## Table of transverse speed of sound and lattice parameter a for crystals of space group Pmmm that contain molybdenum

This table gives calculated transverse speed of sound and lattice parameter a for 15 crystals of space group Pmmm that contain molybdenum. The method is PET-OMat-S, and the program is UPET 0.3.1.

| crystal | transverse speed of sound (km/s) | a (Å) |
|---|---|---|
| TaNbMo2 | 2.27 | 3.241 |
| NiPtMo2 | 2.81 | 2.688 |
| TiAlCoMo | 2.91 | 3.158 |
| TiCu2Mo | 2.56 | 2.742 |
| AlNi2Cu2IrMo2 | 2.56 | 3.675 |
| NiCuIrMo | 2.37 | 3.681 |
| Ti6NbCu4Mo | 2.35 | 3.193 |
| TaCoRuMo | 2.39 | 3.689 |
| AlIrWMo | 2.63 | 3.148 |
| NbW2Mo | 2.70 | 3.207 |
| CoRuWMo | 2.80 | 3.761 |
| Zr2TaMoB8 | 5.09 | 3.128 |
| PtIrWMo | 2.93 | 3.874 |
| Zr2TiMoB8 | 5.90 | 3.114 |
| RhIrWMo | 3.12 | 3.904 |

Of all entries, RhIrWMo shows the largest lattice parameter a and NiPtMo2 the smallest lattice parameter a. The transverse speed of sound does not follow the lattice parameter a in any clear way within this set.